## Crystals that contain platinum: Fermi velocity, density and density of states near the Fermi level

Listed below are Fermi velocity, density and density of states near the Fermi level of 13 crystals that contain platinum. All values were calculated with LDA using GPAW.

```
crystal	mean Fermi velocity (×10⁵ m/s)	density (g/cm³)	DOS within 0.2 eV of the Fermi level (states/eV per atom)
PtGe (zinc blende)	9.60	10.69	0.418
PtSi2 (fluorite)	6.52	8.84	0.300
HfPt2Sn (Heusler)	6.43	16.47	0.498
ScPt2Sn (Heusler)	6.35	13.57	0.510
PdPtSi (half-Heusler)	6.29	12.26	0.461
CoPtSi (half-Heusler)	5.72	11.79	0.504
Pt2Mo (Immm)	5.57	18.51	0.582
VPt (P4/mmm)	4.77	15.17	0.670
TiZnPt2 (Heusler)	4.48	14.58	0.681
PtRh (R-3m)	4.47	17.67	1.609
AuPt3 (Cu3Au type)	4.08	21.32	1.033
Pt3Rh (Cmmm)	3.48	19.89	1.764
MnFePt (P3m1)	3.29	14.48	1.274
```

The highest density is that of AuPt3, at 21.32 g/cm³, and the lowest is that of PtSi2, at 8.84 g/cm³. As a rule, though not in every case, the crystals with a higher density also have a higher density of states near the Fermi level. An exception is Pt2Mo. Its density, 18.51 g/cm³, is higher than that of MnFePt, 14.48 g/cm³, but its density of states near the Fermi level, 0.582 states/eV per atom, is lower than the 1.274 states/eV per atom of MnFePt. With density 14.58 g/cm³ for TiZnPt2 and 14.48 g/cm³ for MnFePt, the two are close, yet their densities of states near the Fermi level differ clearly: 0.681 states/eV per atom against 1.274 states/eV per atom.